## Calculated electron affinity, ionisation energy and band gap of films with (100) faces that contain phosphorus

The table below lists the electron affinity, ionisation energy and band gap of 7 films with (100) faces that contain phosphorus, as calculated with LAK in VASP 6.6.1. Relaxation of the crystal structures was carried out in advance with PBEsol.

| crystal | crystal structure | film | electron affinity (eV) | ionisation energy (eV) | band gap (eV) |
|---|---|---|---|---|---|
| Ga2InSb2P(100) | I-4m2 | 8.5 Å | 4.05 | 4.591 | 0.54 |
| Al3Sb2P(100) | Imm2 | 10.5 Å | 4.24 | 5.336 | 1.10 |
| Al2Ga2P3Cl3(100) | – | 10 Å, P at the surface | 3.84 | 5.793 | 1.95 |
| NaZnP(100) | P4/nmm | 12.0 Å | 2.59 | 3.959 | 1.37 |
| Al6SbAs2P3(100) | C2 | 12.0 Å | 4.19 | 5.581 | 1.39 |
| Al2Ga2SbP2Cl3(100) | – | 10 Å, Sb at the surface | 3.47 | 5.240 | 1.77 |
| AlIn2P3(100) | I-4m2 | 8.1 Å | 3.93 | 5.728 | 1.80 |

At the extremes of the table are Al2Ga2P3Cl3(100), whose band gap of 1.95 eV is the largest band gap listed, and Ga2InSb2P(100), whose band gap of 0.54 eV is the smallest band gap. As a rule, though with some exceptions, the crystals with a higher ionisation energy are also those with a larger band gap. Ga2InSb2P(100) departs from this tendency. Its ionisation energy is higher than that of NaZnP(100) (4.591 eV against 3.959 eV), yet its band gap is smaller (0.54 eV against 1.37 eV). Of the crystals in the table, 4 contain antimony. Their mean band gap is 1.20 eV, while that of the remaining crystals is 1.71 eV.